### The surface energy and mean nearest-neighbour distance of films that contain nitrogen from calculation

For each of 17 films that contain nitrogen, we calculated the surface energy and mean nearest-neighbour distance with PET-OMAD-S+D3(BJ), using UPET 0.3.1, and the results are collected in the table below.

| crystal | crystal structure | film | surface energy (J/m²) | mean nearest-neighbour distance (Å) |
|---|---|---|---|---|
| Sc5AlN6(100) | C2/m | 14.1 Å | 3.53 | 2.1075 |
| Sc3Ga2N5(100) | C2/m | 13.5 Å | 3.33 | 2.0577 |
| AlN(110) | zinc blende | 4.7 Å | 2.89 | 1.8194 |
| AlB2N3(100) | I-4m2 | 6.8 Å | 2.64 | 1.5830 |
| GaAlN2(10-10) | R-3m | 3.4 Å | 2.63 | 1.9115 |
| GaN(110) | zinc blende | 4.8 Å | 2.35 | 1.8726 |
| Ta3N5(010) | Cmcm | 10.2 Å | 2.17 | 1.9512 |
| AlGaInN3(11-20) | P3m1 | 4.9 Å | 2.10 | 1.8834 |
| Sc5InN6(100) | C2/m | 20.5 Å | 1.99 | 2.1949 |
| GaBPN(11-20) | R3m | 8.0 Å | 1.86 | 1.7087 |
| Lu2Sc3N5(010) | Immm | 9.2 Å | 1.83 | 2.2047 |
| ZnGeN2(010) | P2_1/c | 9.6 Å | 1.73 | 1.8536 |
| Sc2GaN3(001) | I4/mmm | 6.6 Å | 1.72 | 2.0914 |
| ScAlIn2N4(010) | Cm | 3.4 Å | 1.67 | 1.9035 |
| ZnSiN2(11-20) | R3m | 9.2 Å | 1.59 | 1.7553 |
| YSc2In2N5(010) | Imm2 | 4.7 Å | 1.47 | 2.2073 |
| Al3AsPN(11-20) | P3m1 | 5.5 Å | 0.94 | 2.1061 |

Of all the crystals in the table, Sc5AlN6(100) has the highest surface energy, at 3.53 J/m², and Al3AsPN(11-20) the lowest surface energy, at 0.94 J/m². In this table the mean nearest-neighbour distance and the surface energy show no clear relation to each other. A similar mean nearest-neighbour distance does not guarantee a similar surface energy. Sc5AlN6(100) has 2.1075 Å and Al3AsPN(11-20) has 2.1061 Å, yet their surface energy values are 3.53 J/m² and 0.94 J/m².